**Calculated density and formation energy of crystals of three elements**

The table lists the density and formation energy of 16 crystals of three elements. All values were calculated with PBEsol in VASP.

| crystal | density (g/cm³) | formation energy (eV/atom) |
|---|---|---|
| Ga7Sb2P5 (R3m) | 4.7 | -0.25 |
| TiSnS4 (Cmmm) | 3.9 | -0.73 |
| MgCo4O5 (I-4) | 5.2 | -1.09 |
| Mg2H3F (Imma) | 1.9 | -1.03 |
| Rb2TiCl6 (Fm-3m) | 3.0 | -1.88 |
| CeTeO (half-Heusler) | 6.5 | -1.19 |
| CsHfBr3 (P6_3/mmc) | 5.9 | -1.45 |
| Ca4Cl5F3 (P-43m) | 2.7 | -2.82 |
| Ta5VN6 (P-6) | 13.2 | -1.32 |
| Mg4Se3S (R3m) | 3.0 | -1.26 |
| HfTiO4 (R-3m) | 8.2 | -3.24 |
| LaIO (P4/nmm) | 6.0 | -2.97 |
| RbInSe2 (R-3m) | 5.3 | -0.83 |
| Ta2AlIr (Pmmm) | 15.2 | -0.43 |
| Ta3SnO6 (P6_3/mcm) | 9.0 | -2.28 |
| ZnCuO2 (I-42d) | 5.8 | -0.92 |

- The formation energy ranges from -3.24 eV/atom for HfTiO4 to -0.25 eV/atom for Ga7Sb2P5.
- These data show no clear trend of formation energy with density.
- A similar density does not mean a similar formation energy. CsHfBr3 has 5.9 g/cm³ and -1.45 eV/atom, while LaIO has 6.0 g/cm³ and -2.97 eV/atom.